Results for the change in volume per atom and distance to the site's neighbours of point defects in crystals that contain gallium

We calculated the change in volume per atom and distance to the site's neighbours of 10 point defects in crystals that contain gallium with PET-OMAD-S, using UPET 0.3.1, and collected the results in the table below.

| crystal | crystal structure | defect | change in volume (%) | mean distance to neighbours (Å) |
|---|---|---|---|---|
| Ti5Ga3 | P6_3/mcm | 16.7% Zn | -0.57 | 2.7511 |
| GaInN2 | P3m1 | 5.56% O | 0.06 | 2.1250 |
| Al2Ga3N5 | Cm | 6.67% O | 0.24 | 2.0000 |
| GaN | Cmc2_1 | 6.25% C, −1.5% biaxial strain in the (11-20) plane | 0.43 | 1.9263 |
| AlGaIn2O6 | R3 | Ge-doped, cell of 40 atoms | 0.46 | 1.9290 |
| GaP | zinc blende | Si-doped, cell of 32 atoms | 0.63 | 2.3607 |
| Ga2SbP | R3m | 7.14% Cd | 0.87 | 2.6357 |
| Ga2CdS4 | spinel | 12.5% Sb | 1.10 | 2.5770 |
| Ga3As2P | Imm2 | Se-doped, cell of 30 atoms | 1.21 | 2.5376 |
| Ga3In5N8 | P-4 | Sn-doped, cell of 32 atoms | 1.89 | 2.0819 |

We found no systematic connection between the change in volume per atom and the distance to the site's neighbours here. The calculations placed Sn-doped Ga3In5N8 at the top of the range in change in volume per atom, with 1.89 %, and Ti5Ga3 with 16.7% Zn at the bottom, with -0.57 %.